The values of surface energy and mean nearest-neighbour distance shown here for 14 films with (11-20) faces were obtained from calculations with MACE-MPA-0, run in MACE.

\begin{tabular}{lrrrr}
\hline
crystal & crystal structure & film & surface energy (J/m²) & mean nearest-neighbour distance (Å) \\
\hline
CrC(11-20) & WC type & 6.7 Å & 2.9 & 1.964 \\
RhRu(11-20) & R-3m & 5.4 Å & 2.6 & 2.585 \\
TaP(11-20) & WC type & 9.9 Å & 2.0 & 2.506 \\
MgZnO2(11-20) & R-3m & 9.0 Å & 1.7 & 2.060 \\
AlNi(11-20) & R-3m & 6.8 Å & 1.6 & 2.448 \\
MgZn2O3(11-20) & P3m1 & 4.9 Å & 1.1 & 1.919 \\
CaCN2(11-20) & R-3m & 7.4 Å & 0.7 & 1.518 \\
Li2Si(11-20) & R-3m & 8.6 Å & 0.6 & 2.465 \\
CuAuSn2(11-20) & P-6m2 & 4.3 Å & 0.6 & 2.642 \\
KCaCO3F(11-20) & P-6m2 & 10.3 Å & 0.4 & 1.789 \\
AlGaIn2Sb4(11-20) & P3m1 & 11.2 Å & 0.4 & 2.731 \\
K2PtC2(11-20) & P-3m1 & 5.1 Å & 0.2 & 2.040 \\
ZnHgSeS(11-20) & P3m1 & 6.1 Å & 0.2 & 2.403 \\
B2PN(11-20) & P3m1 & 5.8 Å & 0.1 & 1.569 \\
\hline
\end{tabular}

The largest mean nearest-neighbour distance in the table belongs to AlGaIn2Sb4(11-20) (2.731 Å), the smallest to CaCN2(11-20) (1.518 Å). In this table, mean nearest-neighbour distance and surface energy show no clear relation to each other. Although the mean nearest-neighbour distance of MgZnO2(11-20) (2.060 Å) is close to that of K2PtC2(11-20) (2.040 Å), the two differ noticeably in surface energy, with 1.7 J/m² against 0.2 J/m².